Computed values of minimum direct gap, density and volume per atom for crystals of space group I4_1/a that contain oxygen

This table presents the minimum direct gap, density and volume per atom of 10 crystals of space group I4_1/a that contain oxygen. The values were computed with WC using SIESTA.

<table>
<tr><th>crystal</th><th>minimum direct gap (eV)</th><th>density (g/cm³)</th><th>volume per atom (Å³)</th></tr>
<tr><td>BaMoO4</td><td>3.86</td><td>5.036</td><td>16.337</td></tr>
<tr><td>MgCu2O4</td><td>0.58</td><td>5.287</td><td>9.664</td></tr>
<tr><td>NaReO4</td><td>3.51</td><td>5.505</td><td>13.736</td></tr>
<tr><td>LaAsO4</td><td>3.66</td><td>5.785</td><td>13.291</td></tr>
<tr><td>SbAsO4</td><td>2.04</td><td>5.843</td><td>12.348</td></tr>
<tr><td>LaNbO4</td><td>4.06</td><td>5.896</td><td>13.884</td></tr>
<tr><td>InAsO4</td><td>1.01</td><td>6.329</td><td>11.096</td></tr>
<tr><td>AgReO4</td><td>1.98</td><td>7.317</td><td>13.544</td></tr>
<tr><td>BiAsO4</td><td>2.67</td><td>7.459</td><td>12.908</td></tr>
<tr><td>WPbO4</td><td>3.19</td><td>8.386</td><td>15.017</td></tr>
</table>

The minimum direct gap is largest for LaNbO4, with 4.06 eV, and smallest for MgCu2O4, with 0.58 eV. A larger volume per atom is usually accompanied by a larger minimum direct gap in this table. An exception is AgReO4 compared with BiAsO4. Its volume per atom is larger: 13.544 Å³ versus 12.908 Å³. Its minimum direct gap is smaller: 1.98 eV versus 2.67 eV. WPbO4 and LaAsO4 also run against the tendency: the volume per atom is larger for WPbO4, at 15.017 Å³ compared with 13.291 Å³, while the minimum direct gap of WPbO4, 3.19 eV, is smaller than that of LaAsO4, 3.66 eV. Although the volume per atom of LaAsO4 (13.291 Å³) is close to that of AgReO4 (13.544 Å³), the two differ markedly in minimum direct gap, with 3.66 eV and 1.98 eV.